Calculated longitudinal speed of sound and mean nearest-neighbour distance for 9 crystals of two elements. Method PBEsol, program ABINIT 10.8.3.

| crystal | structure | longitudinal speed of sound (km/s) | mean nearest-neighbour distance (Å) |
|---|---|---|---|
| SiC | P-6m2 | 11.6 | 1.76 |
| Li2O | antifluorite | 9.3 | 1.99 |
| Li5Mg3 | Cmmm | 5.7 | 2.94 |
| LiCl | rock salt | 5.5 | 2.53 |
| SiSn | P-6m2 | 4.9 | 2.48 |
| PbS | rock salt | 3.7 | 2.95 |
| PbTe | rock salt | 3.1 | 3.22 |
| LiI | wurtzite | 2.5 | 2.74 |
| CsAu | CsCl type | 1.8 | 3.61 |

Of all entries, SiC has the highest longitudinal speed of sound and CsAu the lowest (11.6 km/s and 1.8 km/s). Crystals with a larger mean nearest-neighbour distance mostly have a lower longitudinal speed of sound. Li5Mg3 vs SiSn: the mean nearest-neighbour distance of Li5Mg3 is larger (2.94 Å vs 2.48 Å), its longitudinal speed of sound higher (5.7 km/s vs 4.9 km/s). Contrary to the trend.